Below, 19 crystals that contain zinc are listed together with their band gap and mean nearest-neighbour distance, which were obtained from PBEsol calculations in SIESTA 5.4.2. The mean atomic mass in the table is not a result of the calculations but follows from the formula.

| crystal | structure | band gap (eV) | mean atomic mass (u) | mean nearest-neighbour distance (Å) |
|---|---|---|---|---|
| ZnCd | Fd-3m | 0.000 | 88.9 | 2.83 |
| ZnCdHg2S4 | P3m1 | 0.584 | 88.4 | 2.45 |
| ZnBe4Ag | F-43m | 0.000 | 34.9 | 2.32 |
| SrZnAu5 | I-4m2 | 0.000 | 162.5 | 2.79 |
| ZnPbO2 | P3_121 | 1.768 | 76.1 | 2.07 |
| Ti2ZnPd | P4/mmm | 0.000 | 66.9 | 2.69 |
| Zn2Si2Te3S3 | C2/m | 0.000 | 66.6 | 2.44 |
| Zn6Cd2Se3S5 | P3m1 | 0.884 | 63.4 | 2.39 |
| Zn2CdWO6 | Imm2 | 1.394 | 52.3 | 1.94 |
| ZnCdO2 | R3m | 0.000 | 52.4 | 2.02 |
| ZnAu | Fd-3m | 0.000 | 131.2 | 2.72 |
| SrZnSi | P6_3/mmc | 0.000 | 60.4 | 2.74 |
| Mg3ZnO4 | Imm2 | 2.391 | 25.3 | 2.01 |
| Mg2ZnHgSe2S2 | Amm2 | 1.346 | 67.1 | 2.46 |
| ZnCdHg3Te4Se | Cm | 0.000 | 136.9 | 2.71 |
| Mg3ZnO4 | R-3m | 3.263 | 25.3 | 2.11 |
| MgZnSn2O6 | R3 | 1.692 | 42.3 | 2.06 |
| Zn3Ni3Au2 | P-4m2 | 0.000 | 95.8 | 2.61 |
| MgZnCdPbTe4 | Cm | 1.326 | 115.0 | 2.76 |

The mean nearest-neighbour distance ranges from 1.94 Å for Zn2CdWO6 to 2.83 Å for ZnCd. A tendency is seen for the mean atomic mass to rise with the mean nearest-neighbour distance: a larger mean nearest-neighbour distance mostly goes with a higher mean atomic mass. Against the trend, a larger mean nearest-neighbour distance is found for SrZnSi than for ZnCdHg2S4 (2.74 Å and 2.45 Å), whereas the mean atomic mass of SrZnSi is lower: 60.4 u, compared with 88.4 u. A deviation of the same kind is observed for ZnCd relative to ZnCdHg3Te4Se. The mean nearest-neighbour distance of ZnCd is larger, at 2.83 Å against 2.71 Å, but a lower mean atomic mass is obtained for it (88.9 u against 136.9 u). Although ZnAu and SrZnSi have almost equal mean nearest-neighbour distances (2.72 Å and 2.74 Å), their mean atomic masses are clearly different, at 131.2 u and 60.4 u.